## Fluorine vacancies and their outward shift of the neighbours, maximum gap near the Fermi level, maximum atomic spin moment and maximum shift of a host atom

We calculated the outward shift of the neighbours, maximum gap near the Fermi level, maximum atomic spin moment and maximum shift of a host atom of 11 fluorine vacancies with PBE, using GPAW. The results are given in the table.

<table>
<tr><th>crystal</th><th>crystal structure</th><th>defect</th><th>mean outward shift of neighbours (Å)</th><th>max. gap near the Fermi level (eV)</th><th>max. spin moment of an atom (μB)</th><th>max. shift of a host atom (Å)</th></tr>
<tr><td>RbF</td><td>rock salt</td><td>F vacancy, cell of 31 atoms</td><td>0.1</td><td>4.577</td><td>0.017</td><td>0.09</td></tr>
<tr><td>BaSrF4</td><td>Pmn2_1</td><td>F vacancy (next to 1 Ba and 2 Sr), cell of 23 atoms</td><td>0.1</td><td>4.893</td><td>0.026</td><td>0.08</td></tr>
<tr><td>BaClF</td><td>P4/nmm</td><td>F vacancy, cell of 23 atoms</td><td>0.0</td><td>4.168</td><td>0.027</td><td>0.03</td></tr>
<tr><td>BaSr3F8</td><td>Pm-3m</td><td>F vacancy, cell of 23 atoms</td><td>0.0</td><td>5.071</td><td>0.029</td><td>0.04</td></tr>
<tr><td>AlF3</td><td>Cmcm</td><td>F vacancy (site 2 of 4), cell of 23 atoms</td><td>0.0</td><td>4.805</td><td>0.097</td><td>0.11</td></tr>
<tr><td>BaZnBO3F</td><td>P-6</td><td>F vacancy, cell of 27 atoms</td><td>-0.5</td><td>1.879</td><td>0.102</td><td>0.54</td></tr>
<tr><td>YAgF4</td><td>R-3m</td><td>F vacancy (1-fold site), cell of 23 atoms</td><td>0.4</td><td>1.981</td><td>0.113</td><td>0.97</td></tr>
<tr><td>Mg3ZnF8</td><td>Pmmm</td><td>F vacancy (site 2 of 4), cell of 35 atoms</td><td>-0.1</td><td>3.179</td><td>0.145</td><td>0.16</td></tr>
<tr><td>Rb2SnF6</td><td>P-3</td><td>F vacancy, cell of 26 atoms</td><td>-0.1</td><td>3.048</td><td>0.259</td><td>0.27</td></tr>
<tr><td>NaAuF4</td><td>I4/mcm</td><td>F vacancy, cell of 23 atoms</td><td>0.1</td><td>1.753</td><td>0.519</td><td>0.25</td></tr>
<tr><td>CoNiF4</td><td>Cmmm</td><td>F vacancy (next to 1 Co and 2 Ni), cell of 23 atoms</td><td>0.0</td><td>0.354</td><td>2.591</td><td>0.09</td></tr>
</table>

There is a tendency for the maximum atomic spin moment to decrease as the maximum gap near the Fermi level increases. The tendency does not hold for the F vacancy in BaSr3F8 and the F vacancy in RbF. Although the maximum gap near the Fermi level of the F vacancy in BaSr3F8 is larger (5.071 eV against 4.577 eV), its maximum atomic spin moment is larger (0.029 μB against 0.017 μB).